For 7 crystals that contain niobium, the maximum zone-centre phonon frequency without LO shift, minimum optical phonon frequency and longitudinal speed of sound were calculated with PET-OMAD-S in UPET and are given in the table.

| crystal | max. phonon at Γ, no LO shift (cm⁻¹) | min. optical phonon at Γ (cm⁻¹) | longitudinal speed of sound (km/s) |
|---|---|---|---|
| NbWSi4 (P4/mmm) | 396.45 | 141.8 | 6.870 |
| NbMo2 (Fmmm) | 227.05 | 141.9 | 5.718 |
| TaNbSbAs (Imm2) | 273.31 | 112.9 | 4.948 |
| NbW2Si6 (Fmmm) | 397.16 | 134.9 | 6.811 |
| TiNbMo2 (Imm2) | 270.72 | 172.4 | 5.467 |
| TiNb7N8 (Cmmm) | 638.83 | -172.3 | 7.742 |
| Nb6CN5 (C2/m) | 744.13 | 100.9 | 7.577 |

Of all entries, TiNb7N8 has the highest longitudinal speed of sound, at 7.742 km/s, and TaNbSbAs the lowest, at 4.948 km/s. As a rule, a higher longitudinal speed of sound goes with a higher maximum zone-centre phonon frequency without LO shift, though not in every case. NbMo2 and TaNbSbAs do not fit. The longitudinal speed of sound is higher for NbMo2 (5.718 km/s against 4.948 km/s), while the maximum zone-centre phonon frequency without LO shift of NbMo2 is lower (227.05 cm⁻¹ against 273.31 cm⁻¹). In the table, a negative phonon frequency stands for an imaginary one, and any imaginary frequency means the structure is unstable as given.